Computed effective electron mass, formation energy, density and mean nearest-neighbour distance of crystals that contain lithium

For 12 crystals that contain lithium we computed the effective electron mass, formation energy, density and mean nearest-neighbour distance at the r2SCAN+D3(BJ)-ATM level in the unnamed plane-wave code. The results are given in the following table.

```
crystal,structure,electron mass (mₑ),formation energy (eV/atom),density (g/cm³),mean nearest-neighbour distance (Å)
LiScO2,P6_3/mmc,0.600,-3.10,2.8,1.8485
Li2TaNbO6,R-3,0.658,-2.87,6.1,1.9739
KLiNb2O6,R3,1.162,-2.75,4.4,1.9754
Li3Al2GaO6,C2/m,0.540,-2.74,4.1,1.9557
Li2GaInO4,C2/m,0.380,-2.07,5.5,2.0355
LiTaTeO6,Imma,0.649,-2.01,5.1,1.9867
LiPTeO6,Imma,0.517,-1.59,4.2,1.7899
Li2In2SeS3,C2,0.300,-1.15,3.7,2.4458
LiAuO,I4/mmm,0.390,-1.09,9.2,1.9878
LiGaSe2,I-42d,0.277,-1.06,4.2,2.4363
LiTaSe3,R3c,0.424,-0.93,6.5,2.4779
Na3LiH4,Pm-3m,0.626,-0.32,1.4,2.3031
```

The highest formation energy in the table belongs to Na3LiH4 (-0.32 eV/atom), and the lowest to LiScO2 (-3.10 eV/atom). On the whole, the mean nearest-neighbour distance goes up with the formation energy: where the formation energy is higher, the mean nearest-neighbour distance is mostly larger too. The trend does not hold for LiPTeO6 and KLiNb2O6. The formation energy is -1.59 eV/atom for LiPTeO6 and -2.75 eV/atom for KLiNb2O6, while the mean nearest-neighbour distance is 1.7899 Å for LiPTeO6, which is smaller than the 1.9754 Å of KLiNb2O6.